**Calculated volume per atom and density of crystals of two elements**

Using GPAW at the r4SCAN level, we obtain the volume per atom and density for 7 crystals of two elements. The table below summarizes them. We derive the mean atomic mass from the formula alone, not from the calculations.

```
crystal    structure  mean atomic mass (u)  volume per atom (Å³)  density (g/cm³)
CdSe        wurtzite                 95.69                 28.52              5.6
ZnS         wurtzite                 48.72                 19.34              4.2
GaN         wurtzite                 41.87                 11.64              6.0
ZnO         wurtzite                 40.69                 11.72              5.8
BP       zinc blende                 20.89                 11.68              3.0
SiC         wurtzite                 20.05                 10.39              3.2
MgO2            Pa-3                 18.77                  9.38              3.3
```

Among these crystals, CdSe has the largest volume per atom, 28.52 Å³, and MgO2 the smallest, 9.38 Å³. On the whole, the volume per atom grows with the mean atomic mass, although the trend admits exceptions. GaN and ZnO depart from the trend. With a mean atomic mass of 41.87 u, GaN exceeds ZnO (40.69 u), yet the volume per atom of GaN, 11.64 Å³, is smaller than that of ZnO, 11.72 Å³.